**Density, Debye temperature and bulk modulus of crystals of space group I-4**

For 10 crystals of space group I-4, we calculated density, Debye temperature and bulk modulus with PET-OMAD-S in UPET. The results are in the table.

```
crystal     density (g/cm³)  elastic Debye temperature (K)  bulk modulus (GPa)
ZnHgSnSe4              6.21                          179.5                  29
TiZnCdSe4              5.08                          179.7                  30
AlGaAg2Te4             5.69                          184.2                  47
AlGaCdTe4              5.41                          185.1                  29
In2CuAgSe4             5.80                          186.9                  56
AlGaAg2Se4             5.39                          187.4                  58
ZnGaInSe4              5.41                          226.8                  37
AlGaAg2S4              4.39                          256.3                  70
Li2CuPS4               2.70                          327.9                  47
Be2GeSnP4              3.76                          456.0                  80
```

The bulk modulus and the Debye temperature mostly go together: a higher bulk modulus usually means a higher Debye temperature. AlGaAg2Se4 and Li2CuPS4 break the trend. With 58 GPa, the bulk modulus of AlGaAg2Se4 is higher than the 47 GPa of Li2CuPS4. The Debye temperature of AlGaAg2Se4 is lower, though: 187.4 K against 327.9 K. Going down the group gives a steady fall in bulk modulus: AlGaAg2S4 70 GPa, AlGaAg2Se4 58 GPa, AlGaAg2Te4 47 GPa. The 3 crystals that contain zinc have a mean bulk modulus of 32 GPa. For the others, the mean is 55 GPa.